Below you'll find Young's modulus and longitudinal speed of sound of 9 crystals that contain nitrogen, as calculated with SevenNet-l3i5 in SevenNet. Unlike the other columns, the mean atomic mass follows from the formula alone.

| crystal | Young's modulus (GPa) | mean atomic mass (u) | longitudinal speed of sound (km/s) |
|---|---|---|---|
| GaAl3N4 (P-43m) | 270 | 26 | 9.2 |
| Sc4AlGaN6 (C2/m) | 241 | 30 | 8.3 |
| InAlN2 (P-4m2) | 196 | 42 | 6.9 |
| Sc3In2N5 (I4/mmm) | 273 | 43 | 7.5 |
| TiNb2N3 (P-3m1) | 237 | 46 | 7.4 |
| AlIn2P2N (Imm2) | 80 | 55 | 5.2 |
| TaVN2 (Imm2) | 301 | 65 | 6.2 |
| Y6Al2N (Fm-3m) | 53 | 67 | 4.8 |
| W3PN2 (P-62c) | 315 | 102 | 5.9 |

The highest longitudinal speed of sound in the table belongs to GaAl3N4 at 9.2 km/s, and the lowest to Y6Al2N at 4.8 km/s. By and large, the longitudinal speed of sound is lower for crystals whose mean atomic mass is higher. An exception shows up with Sc3In2N5, whose mean atomic mass of 43 u is higher than that of InAlN2 (42 u). Its longitudinal speed of sound, 7.5 km/s, is nonetheless higher than the 6.9 km/s of InAlN2.